For 8 films with (010) faces that contain silicon, the table gives the work function and density of states near the Fermi level as BLYP calculations in SIESTA 5.4.2 yield them. Before these calculations, the crystal structures had been relaxed with PBEsol.

```
crystal         crystal structure                     film  work function (eV)  DOS within 0.2 eV of the Fermi level (states/eV per atom)
ZrTiSi2(010)               P2_1/m                    7.4 Å                 3.1                                                       0.60
LaPt2SiGe(010)                  –  11 Å, La at the surface                 3.5                                                       0.45
Ni2SiGe(010)               Pmc2_1                   11.2 Å                 3.8                                                       0.49
HfTiSi4(010)                 Amm2                    7.2 Å                 3.8                                                       0.66
TiTaSi4(010)                 Amm2                    5.3 Å                 4.0                                                       0.63
TiPdSi2(010)               P2_1/m                    3.5 Å                 4.0                                                       0.75
TiSi2(010)                   Fddd                   10.2 Å                 4.1                                                       0.57
Ni4SiGe(010)               Pmn2_1                   15.0 Å                 4.1                                                       0.57
```

At the top of the range in density of states near the Fermi level stands TiPdSi2(010) with 0.75 states/eV per atom. At the bottom stands LaPt2SiGe(010) with 0.45 states/eV per atom. Knowing the work function of a crystal here tells little about its density of states near the Fermi level. Averaged over the 3 crystals that contain germanium, the density of states near the Fermi level comes to 0.50 states/eV per atom, compared with 0.64 states/eV per atom for the rest.